Computed density of states near the Fermi level, volume per atom and formation energy for crystals of space group Immm that contain nitrogen

Runs in the unnamed code with r2SCAN gave the density of states near the Fermi level, volume per atom and formation energy of the 8 crystals of space group Immm that contain nitrogen listed in the table.

```
crystal,DOS within 0.2 eV of the Fermi level (states/eV per atom),volume per atom (Å³),formation energy (eV/atom)
V3CN2,0.71,8.7,-0.983
TaNb2N3,0.44,10.7,-1.080
TiNb2N3,0.42,10.3,-1.410
Ti2CrN3,0.34,9.3,-1.554
Ti3CN2,0.35,9.7,-1.685
Zr3CN2,0.28,12.4,-1.702
Hf3CN2,0.24,11.9,-1.704
Zr2HfN3,0.31,11.9,-1.930
```

The table showed a tendency for the formation energy to be higher in crystals whose density of states near the Fermi level was higher. Against this tendency, the formation energy of Ti3CN2 (-1.685 eV/atom) was lower than that of Ti2CrN3 (-1.554 eV/atom), even though Ti3CN2 had the higher density of states near the Fermi level (0.35 states/eV per atom against 0.34 states/eV per atom). V3CN2 came out with the highest formation energy (-0.983 eV/atom), while Zr2HfN3 had the lowest formation energy (-1.930 eV/atom).